**Crystals that contain zirconium: volume per atom, Young's modulus and density**

Calculations with PET-OMAD-S in UPET supplied the volume per atom, Young's modulus and density for the 6 crystals that contain zirconium listed here. The column for mean atomic mass stands apart from the others, since it is obtained from the formula alone.

| crystal | structure | mean atomic mass (u) | volume per atom (Å³) | Young's modulus (GPa) | density (g/cm³) |
|---|---|---|---|---|---|
| ScZr2B6 | R-3m | 32.5 | 9.986 | 458 | 5.400 |
| ZrWO4F2 | Pmmm | 47.1 | 15.782 | 182 | 4.959 |
| MgScZr6Si8 | C2 | 52.6 | 17.327 | 192 | 5.039 |
| Zr5Be | R32 | 77.5 | 20.289 | 69 | 6.345 |
| Zr4Ag4Si3Ge5 | I4mm | 77.7 | 17.161 | 164 | 7.522 |
| Zr3Cu2Rh | Cmmm | 83.9 | 16.891 | 70 | 8.253 |

A higher Young's modulus usually goes along with a lower mean atomic mass, although the pattern is not strict. One departure from the rule concerns MgScZr6Si8 and ZrWO4F2. Although MgScZr6Si8 has the higher Young's modulus (192 GPa, compared with 182 GPa), its mean atomic mass of 52.6 u is higher than the 47.1 u of ZrWO4F2.